Calculated minimum direct gaps of crystals that contain cadmium

For 16 crystals that contain cadmium, the table gives the minimum direct gaps obtained from GLLB-SC calculations in GPAW. Before these calculations, all structures were relaxed with PBE+D3(BJ). The column of mean atomic mass needs no calculation, since it follows from the formula.

<table>
<tr><th>crystal</th><th>structure</th><th>mean atomic mass (u)</th><th>minimum direct gap (eV)</th></tr>
<tr><td>Mg2CdCl6</td><td>C2/m</td><td>41.5</td><td>6.746</td></tr>
<tr><td>MgCdCl4</td><td>P2/c</td><td>46.4</td><td>6.582</td></tr>
<tr><td>ZnCdCl4</td><td>C2/m</td><td>53.3</td><td>6.229</td></tr>
<tr><td>CdCl2</td><td>R-3m</td><td>61.1</td><td>6.051</td></tr>
<tr><td>ZrCdBr2O2</td><td>P4mm</td><td>65.9</td><td>3.413</td></tr>
<tr><td>Cd2HgCl6</td><td>C2/m</td><td>70.9</td><td>4.639</td></tr>
<tr><td>CaCdBr4</td><td>P2/m</td><td>78.7</td><td>5.097</td></tr>
<tr><td>ZnCdBr4</td><td>C2/m</td><td>82.9</td><td>4.917</td></tr>
<tr><td>ZnCd3Se4</td><td>I-42m</td><td>89.8</td><td>1.339</td></tr>
<tr><td>MgCdI2Br2</td><td>Pmm2</td><td>91.7</td><td>4.086</td></tr>
<tr><td>CdHgBr4</td><td>C2/m</td><td>105.4</td><td>3.464</td></tr>
<tr><td>CdPbSeS</td><td>P3m1</td><td>107.7</td><td>0.538</td></tr>
<tr><td>ZnCd2I6</td><td>P-3m1</td><td>116.8</td><td>3.022</td></tr>
<tr><td>CdHgI2Br2</td><td>P-4m2</td><td>121.1</td><td>2.232</td></tr>
<tr><td>CdHgI4</td><td>C2/m</td><td>136.8</td><td>2.020</td></tr>
<tr><td>CdPb2I6</td><td>P3m1</td><td>143.1</td><td>3.260</td></tr>
</table>

At 6.746 eV, the minimum direct gap of Mg2CdCl6 is the largest in the set. That of CdPbSeS, 0.538 eV, is the smallest. Crystals with a higher mean atomic mass mostly have a smaller minimum direct gap. An exception is CdPb2I6 against ZnCd3Se4: CdPb2I6 has the higher mean atomic mass of the two (143.1 u against 89.8 u), yet its minimum direct gap of 3.260 eV is larger than that of ZnCd3Se4 (1.339 eV). On average, the minimum direct gap is 6.049 eV for the 5 crystals that contain chlorine and 3.035 eV for the rest.